The surface energy, work function and mean nearest-neighbour distance of 10 films that contain zirconium were computed at the PBEsol level with the unnamed code. The table below collects the results.

| crystal | crystal structure | film | surface energy (J/m²) | work function (eV) | mean nearest-neighbour distance (Å) |
|---|---|---|---|---|---|
| ZrHf5(11-20) | P-6m2 | 9.5 Å | 1.99 | 3.226 | 2.996 |
| ZrAl3(100) | I4/mmm | 6.0 Å | 1.89 | 4.354 | 2.819 |
| Zr2Fe(101) | I4/mcm | 10.4 Å | 2.03 | 3.809 | 2.537 |
| ZrPd7As2(100) | I4/mmm | 6.1 Å | 1.48 | 4.550 | 2.530 |
| ZrVP(001) | Pnma | 15.6 Å | 2.52 | 3.878 | 2.486 |
| ZrTiSi2(100) | Pmn2_1 | 5.5 Å | 2.08 | 3.923 | 2.484 |
| ZrTiCoSi2(100) | I-4m2 | 5.6 Å | 2.03 | 4.059 | 2.435 |
| Zr3C2(0001) | R-3c | 8.0 Å | 1.21 | 4.489 | 2.242 |
| Zr2Hf2CN3(11-20) | R3m | 6.4 Å | 3.17 | 3.282 | 2.143 |
| ZrHfTi2N2(100) | Cmmm | 10.4 Å | 2.24 | 3.632 | 2.110 |

Zr2Hf2CN3(11-20) had the highest surface energy in the table (3.17 J/m²), and Zr3C2(0001) had the lowest surface energy (1.21 J/m²). A higher surface energy generally went together with a smaller work function. ZrVP(001) and ZrHf5(11-20) did not follow this tendency. ZrVP(001) had the higher surface energy of the two (2.52 J/m² against 1.99 J/m²), but its work function of 3.878 eV was larger than the 3.226 eV of ZrHf5(11-20).